Listed below are the lattice parameter b, lattice parameter a and formation energy of 7 crystals of space group P2_1/c that contain bismuth. All values were obtained from calculations with PBEsol in GPAW 26.7.0.

```
crystal     b (Å)   a (Å)  formation energy (eV/atom)
BiSbO4     8.5762  5.7267                       -1.33
BiAsO4     7.1780  6.7536                       -1.33
BiPO4      6.9689  6.4765                       -1.97
RhBi2      6.8186  6.9104                       -0.22
IrBi2      6.8048  6.8881                       -0.03
Cu2BiS3    6.5827  6.8125                       -0.23
Sr2TaBiO6  5.6801  8.7715                       -2.49
```

No consistent connection is found between the formation energy and the lattice parameter a of the crystals listed. Averaged over the 4 crystals that contain oxygen, the formation energy is -1.78 eV/atom, and averaged over the others, -0.16 eV/atom. Of the crystals listed, IrBi2 has the highest formation energy, at -0.03 eV/atom, and Sr2TaBiO6 the lowest, at -2.49 eV/atom.